In this section I turn to 8 crystals of space group P-6m2 that contain tungsten. Their volume per atom and density, as listed below, come from calculations with r2SCAN that I carried out in the unnamed plane-wave code. The mean atomic mass in the table is not a result of the calculations. It follows directly from the chemical formula.

| crystal | mean atomic mass (u) | volume per atom (Å³) | density (g/cm³) |
|---|---|---|---|
| TiWSi2 | 72 | 14.8 | 8.1 |
| HfNb2WN4 | 76 | 10.7 | 11.7 |
| HfAlWC | 100 | 14.6 | 11.4 |
| ZrAlWC | 79 | 15.0 | 8.7 |
| Al3Ru3W2 | 94 | 14.4 | 10.8 |
| Cr2WP3 | 63 | 12.9 | 8.1 |
| TiAlWC | 68 | 13.3 | 8.4 |
| TiAlW | 86 | 15.8 | 9.1 |

In the series TiAlWC 8.4 g/cm³, ZrAlWC 8.7 g/cm³, HfAlWC 11.4 g/cm³, where only one element changes, passing down a group of the periodic table, the density rises at each step. I find that density and mean atomic mass tend to rise together: where the density is higher, the mean atomic mass is usually higher as well. I note an exception in HfNb2WN4 and Al3Ru3W2. Although HfNb2WN4 has a higher density (11.7 g/cm³) than Al3Ru3W2 (10.8 g/cm³), its mean atomic mass of 76 u is lower than the 94 u found for Al3Ru3W2. Despite its heavier atoms, Al3Ru3W2 is less dense than HfNb2WN4. The reason is the volume per atom, 14.4 Å³ for Al3Ru3W2 and 10.7 Å³ for HfNb2WN4. The 3 crystals that contain titanium have a mean density of 8.5 g/cm³, the others one of 10.1 g/cm³.